## A survey of crystals that contain lanthanum by calculated volume per atom, transverse speed of sound and formation energy

Listed below are 7 crystals that contain lanthanum, each with its volume per atom, transverse speed of sound and formation energy as calculated with AM05 in SIESTA.

```
crystal     structure  volume per atom (Å³)  transverse speed of sound (km/s)  formation energy (eV/atom)
LiLaCdP2         Pmmm                19.304                               2.7                       -0.79
La2O3           P-3m1                16.180                               2.7                       -3.45
KLaBrN            R3m                25.309                               2.2                       -1.46
LiLaCdSb2        Pmmm                25.563                               2.0                       -0.60
SrLa             R-3m                42.077                               1.5                        0.11
SrLa          WC type                41.956                               1.5                        0.11
LiLa3      Cu3Au type                32.154                               1.2                        0.16
```

Broadly, the transverse speed of sound and the formation energy move in opposite directions, with some exceptions. Against this tendency, LiLaCdP2 has a higher transverse speed of sound than KLaBrN (2.7 km/s against 2.2 km/s) but a higher formation energy (-0.79 eV/atom against -1.46 eV/atom).